Defect formation energy, gap between filled and empty levels and maximum shift of a host atom of titanium interstitials in crystals that contain oxygen

The defect formation energy, gap between filled and empty levels and maximum shift of a host atom given here for 7 titanium interstitials in crystals that contain oxygen are results of r2SCAN calculations run in VASP.

| crystal | crystal structure | defect | defect formation energy (eV) | gap between filled and empty levels (eV) | max. shift of a host atom (Å) |
|---|---|---|---|---|---|
| BaTiSi3O9 | P-6c2 | Ti interstitial, cell of 29 atoms | 3.1 | 0.1 | 0.29 |
| ZrTiPb2O6 | Pmm2 | Ti interstitial, cell of 31 atoms | 1.7 | 0.4 | 0.87 |
| Ta2O5 | Cmmm | Ti interstitial, cell of 29 atoms | 0.5 | 0.6 | 1.35 |
| Zr2HfTiO8 | I-4 | Ti interstitial, cell of 25 atoms | 1.6 | 0.4 | 0.23 |
| HfTiAl4O10 | Amm2 | Ti interstitial, cell of 49 atoms | 2.0 | 0.1 | 0.30 |
| Cd2SnO4 | Pbam | Ti interstitial, cell of 29 atoms | 1.8 | 0.1 | 1.03 |
| ZrTi2GeO8 | Cm | Ti interstitial, cell of 37 atoms | 0.7 | 0.4 | 0.66 |

In general, the defect formation energy is lower where the gap between filled and empty levels is larger. Among these crystals, the defect formation energy is highest for the Ti interstitial in BaTiSi3O9 (3.1 eV) and lowest for the Ti interstitial in Ta2O5 (0.5 eV).